Calculated minimum direct gap and effective hole mass of crystals that contain selenium

The table below lists the minimum direct gap and effective hole mass of 10 crystals that contain selenium, all of which were calculated with SCAN in VASP. All calculations were done on structures that had previously been relaxed with PBEsol.

```
crystal	structure	minimum direct gap (eV)	hole mass (mₑ)
ZnCd3Se4	P3m1	1.09	0.270
KAlSe2	C2/c	3.35	1.094
GaInSeS	Pmn2_1	1.70	0.434
Mg2Pb3SeS4	R3m	1.10	0.227
MgCd4Te2Se3	R3m	0.70	0.279
Zn3Cd2SeS4	R3m	1.26	0.426
LaYSe3	P3m1	2.05	0.349
ZnGa2Se4	I-4	1.94	0.307
Zn3Se2S	Imm2	2.04	0.311
Pb4Se3S	I4/mmm	0.44	0.106
```

At 3.35 eV, the minimum direct gap of KAlSe2 is the largest in the table, whereas Pb4Se3S has the smallest minimum direct gap, with 0.44 eV. Crystals with a larger effective hole mass tend to have a larger minimum direct gap as well, although this is a general tendency and not a strict rule. One exception can be seen when comparing GaInSeS with LaYSe3. Although GaInSeS has the larger effective hole mass (0.434 mₑ against 0.349 mₑ), its minimum direct gap of 1.70 eV is smaller than that of LaYSe3, which is 2.05 eV. This is not the only exception, as the values for MgCd4Te2Se3 and Mg2Pb3SeS4 show too: at 0.279 mₑ, the effective hole mass of MgCd4Te2Se3 is larger than the 0.227 mₑ of Mg2Pb3SeS4, but the minimum direct gap of MgCd4Te2Se3, 0.70 eV, is smaller than the 1.10 eV of Mg2Pb3SeS4. If the table is split into the 3 crystals that contain cadmium and the others, the mean minimum direct gap is 1.02 eV for the first group and 1.80 eV for the second.